### Table of computed Fermi velocity and density of states near the Fermi level for crystals of space group R3m that contain selenium

Below we give the Fermi velocity and density of states near the Fermi level for 10 crystals of space group R3m that contain selenium, as calculated with r2SCAN in VASP. The geometries stem from an earlier relaxation at the PBEsol level. We derive the mean atomic mass from each formula, independently of the calculations.

```json
[
  {"crystal": "BeCdTeSe", "mean Fermi velocity (×10⁵ m/s)": 5.4, "mean atomic mass (u)": 82.00, "DOS within 0.2 eV of the Fermi level (states/eV per atom)": 0.2},
  {"crystal": "CdHgTeSe", "mean Fermi velocity (×10⁵ m/s)": 5.1, "mean atomic mass (u)": 129.89, "DOS within 0.2 eV of the Fermi level (states/eV per atom)": 0.4},
  {"crystal": "ZnCuSe2", "mean Fermi velocity (×10⁵ m/s)": 4.6, "mean atomic mass (u)": 71.72, "DOS within 0.2 eV of the Fermi level (states/eV per atom)": 0.5},
  {"crystal": "BiSe3", "mean Fermi velocity (×10⁵ m/s)": 6.5, "mean atomic mass (u)": 111.47, "DOS within 0.2 eV of the Fermi level (states/eV per atom)": 0.7},
  {"crystal": "AuBiTeSe", "mean Fermi velocity (×10⁵ m/s)": 7.6, "mean atomic mass (u)": 153.13, "DOS within 0.2 eV of the Fermi level (states/eV per atom)": 0.3},
  {"crystal": "MgCuSe2", "mean Fermi velocity (×10⁵ m/s)": 3.6, "mean atomic mass (u)": 61.45, "DOS within 0.2 eV of the Fermi level (states/eV per atom)": 0.6},
  {"crystal": "CrAgTeSe", "mean Fermi velocity (×10⁵ m/s)": 4.0, "mean atomic mass (u)": 91.61, "DOS within 0.2 eV of the Fermi level (states/eV per atom)": 0.4},
  {"crystal": "AuSbSe2", "mean Fermi velocity (×10⁵ m/s)": 7.2, "mean atomic mass (u)": 119.17, "DOS within 0.2 eV of the Fermi level (states/eV per atom)": 0.5},
  {"crystal": "CdCoSe2", "mean Fermi velocity (×10⁵ m/s)": 1.9, "mean atomic mass (u)": 82.32, "DOS within 0.2 eV of the Fermi level (states/eV per atom)": 0.2},
  {"crystal": "KTiSe2", "mean Fermi velocity (×10⁵ m/s)": 2.1, "mean atomic mass (u)": 61.23, "DOS within 0.2 eV of the Fermi level (states/eV per atom)": 0.3}
]
```

The mean atomic mass and the Fermi velocity follow a common trend: where the mean atomic mass is higher, the Fermi velocity is usually higher too. One exception is CdHgTeSe: its mean atomic mass is higher than that of BiSe3 (129.89 u against 111.47 u), yet its Fermi velocity is lower (5.1 ×10⁵ m/s against 6.5 ×10⁵ m/s). Of all entries, AuBiTeSe shows the highest Fermi velocity, at 7.6 ×10⁵ m/s, while CdCoSe2 shows the lowest Fermi velocity, at 1.9 ×10⁵ m/s.